# Transverse speed of sound and Young's modulus for a set of crystals that contain aluminium

Using PET-OMat-S in UPET 0.3.1, we obtained the transverse speed of sound and Young's modulus of 14 crystals that contain aluminium. The table shows them.

| crystal | structure | transverse speed of sound (km/s) | Young's modulus (GPa) |
|---|---|---|---|
| Al3AgAsPTe2 | I2_12_12_1 | 1.815 | 39 |
| Al3In2Bi5 | R3m | 1.635 | 43 |
| Al2CuAg | P4/mmm | 1.805 | 56 |
| Al5NiCu | R3m | 2.618 | 79 |
| Zn3Al3As2PS3 | Cm | 3.239 | 95 |
| AlGa3SbAsP2 | Pm | 2.969 | 95 |
| AlGa2As2P | P3m1 | 3.127 | 102 |
| Al5GaAs3P3 | P3m1 | 3.632 | 108 |
| RbAlO2 | Fd-3m | 3.418 | 109 |
| AlGaAsN | Pm | 3.103 | 109 |
| Al2CoRh | C2/m | 3.062 | 166 |
| AlB3As2P2 | Cm | 4.641 | 197 |
| ZrHfTiAlN | Pmma | 3.394 | 210 |
| Sc5AlInN7 | Cm | 5.125 | 313 |

The transverse speed of sound ranges from 1.635 km/s for Al3In2Bi5 to 5.125 km/s for Sc5AlInN7. The transverse speed of sound largely follows the Young's modulus. Crystals with a higher Young's modulus mostly show a higher transverse speed of sound. Compare Al2CoRh with Zn3Al3As2PS3. The Young's modulus of Al2CoRh is higher, at 166 GPa against 95 GPa. But its transverse speed of sound is lower, at 3.062 km/s against 3.239 km/s. Likewise, ZrHfTiAlN has a higher Young's modulus than Al5GaAs3P3 (210 GPa vs. 108 GPa) but a lower transverse speed of sound (3.394 km/s vs. 3.632 km/s). For the 3 crystals that contain nitrogen, the transverse speed of sound averages 3.874 km/s. The remaining crystals average 2.906 km/s.

Calculations of this kind cannot confirm that each crystal can be made. Some of them exist only on paper.